Using VASP with r2SCAN, I calculated the lattice parameter a and minimum direct gap of 7 crystals of space group I4/m that contain nitrogen, as listed below.

| crystal | a (Å) | minimum direct gap (eV) |
|---|---|---|
| YAl4N5 | 6.63 | 3.25 |
| Li6I3N | 6.71 | 3.20 |
| Sc4AlN5 | 6.99 | 1.55 |
| Sc4GaN5 | 7.05 | 1.75 |
| Sc4InN5 | 7.19 | 1.84 |
| YSc4N5 | 7.26 | 1.02 |
| YIn4N5 | 7.40 | 1.23 |

The smallest lattice parameter a belonged to YAl4N5 (6.63 Å) and the largest lattice parameter a to YIn4N5 (7.40 Å). The minimum direct gap and the lattice parameter a tended to move in opposite directions: where the minimum direct gap was larger, the lattice parameter a was mostly smaller. This did not hold for Sc4InN5 compared with Sc4AlN5. With a larger minimum direct gap of 1.84 eV against 1.55 eV, Sc4InN5 still had a larger lattice parameter a, 7.19 Å against 6.99 Å. With only one element replaced by the next one down its group, the lattice parameter a went up each time (Sc4AlN5 6.99 Å, Sc4GaN5 7.05 Å, Sc4InN5 7.19 Å).